Calculations with PET-OMAD-S+D3(BJ) in UPET 0.3.1 give the mean nearest-neighbour distance and layer spacing of the 11 sheets that contain selenium listed here.

| crystal | form | mean nearest-neighbour distance (Å) | layer spacing (Å) |
|---|---|---|---|
| GeSnBi4Se8 | 2 layers | 2.80 | 13.03 |
| Y2Te2Se | turned 180°, Te over Te | 2.93 | 10.37 |
| ScSbTe2Se | turned 180°, Se over a deeper Te | 2.81 | 9.73 |
| InBiTe2Se | turned 180°, Te over Se | 2.92 | 9.55 |
| Sb2Te2Se | 3 layers | 2.92 | 9.55 |
| GaInSe2 | turned 180°, Se over Ga | 2.54 | 7.96 |
| GaSe | turned 180°, Se over Ga | 2.43 | 7.75 |
| MoSeS | 3 layers | 2.42 | 6.03 |
| WSeS | 3 layers | 2.43 | 6.02 |
| SnSeS | parallel, S over S | 2.62 | 5.69 |
| PtSe2 | parallel, Se over Pt | 2.49 | 5.18 |

On the whole, the mean nearest-neighbour distance and the layer spacing rise together: where the mean nearest-neighbour distance is larger, the layer spacing is mostly larger too. The trend does not hold everywhere. Compared with GaSe, SnSeS has a larger mean nearest-neighbour distance (2.62 Å against 2.43 Å), but its layer spacing is smaller (5.69 Å against 7.75 Å). Although their mean nearest-neighbour distance is almost identical, at 2.80 Å for GeSnBi4Se8 and 2.81 Å for ScSbTe2Se, the two differ clearly in layer spacing, with 13.03 Å and 9.73 Å. Among these crystals, the mean nearest-neighbour distance is largest for Y2Te2Se and smallest for MoSeS, at 2.93 Å and 2.42 Å respectively.